Listed are 8 crystals of space group Pm-3m that contain oxygen with their lattice parameter a and density, as calculated with OFR2 in VASP.

```
crystal,a (Å),density (g/cm³)
Cd3SnO,4.64,7.858
Zn3SnO,4.26,7.099
Ba3GaO,5.36,5.367
Sr3CaO4,5.06,4.703
Sr3GaO,5.09,4.400
SrCa3O4,4.88,3.884
Ca3SnO,4.78,3.869
Ca3GaO,4.74,3.211
```

The table shows no clear relation between density and lattice parameter a. The 4 crystals that contain calcium have a mean density of 3.917 g/cm³, the others one of 6.181 g/cm³. The series Ca3GaO 3.211 g/cm³, Sr3GaO 4.400 g/cm³, Ba3GaO 5.367 g/cm³, differing by one element down a group, shows a density rising at every step.